### Formation energy and Fermi velocity of crystals of three elements: calculated values

Calculations with r2SCAN in VASP were made for 8 crystals of three elements, and the formation energy and Fermi velocity obtained from them are listed below.

| crystal | structure | formation energy (eV/atom) | mean Fermi velocity (×10⁵ m/s) |
|---|---|---|---|
| AlAg2Pd | F-43m | −0.266 | 12.1 |
| Li2InCu | Heusler | −0.143 | 11.1 |
| AlCu2Pt | Heusler | −0.378 | 10.8 |
| Ga2SbP | P4/mmm | 0.138 | 8.3 |
| GeSnPb2 | R3m | 0.192 | 7.1 |
| W2SiGe | Pmmm | 0.431 | 6.7 |
| TiTaNb2 | Heusler | 0.051 | 4.2 |
| B2SbN | R3m | 0.758 | 4.2 |

Where the formation energy was higher, the Fermi velocity was mostly lower. One exception was GeSnPb2: its formation energy was higher than that of TiTaNb2 (0.192 eV/atom against 0.051 eV/atom), yet its Fermi velocity, 7.1 ×10⁵ m/s, was higher than the 4.2 ×10⁵ m/s of TiTaNb2.